### Calculated formation energy and density of crystals that contain palladium

The table covers 12 crystals that contain palladium. Each row gives the formation energy and density as calculated with PET-OMat-S in UPET 0.3.1.

| crystal | formation energy (eV/atom) | density (g/cm³) |
|---|---|---|
| YPd2B2C (I4/mmm) | -0.53 | 7.3 |
| NiPd (R-3m) | 0.05 | 10.3 |
| Pd4Se (P-42_1c) | -0.15 | 10.4 |
| TlAuPd2 (P4_2/mmc) | -0.15 | 14.2 |
| Fe2CoPd (Cmmm) | 0.01 | 9.0 |
| CoPd3 (P4/mmm) | 0.08 | 10.8 |
| Fe14CoPd (Pm-3m) | 0.01 | 8.3 |
| PdPtSiGe (Pmn2_1) | -0.53 | 10.4 |
| ThPd2H2 (P6/mmm) | -0.53 | 10.8 |
| HfPd2 (I4/mmm) | -0.83 | 12.6 |
| LaAl3Pd2 (P6/mmm) | -0.85 | 6.4 |
| Co3Pd (Pmmm) | 0.05 | 9.7 |

The extremes of the density are TlAuPd2 at 14.2 g/cm³ and LaAl3Pd2 at 6.4 g/cm³. The density does not follow the formation energy in any clear way across these crystals.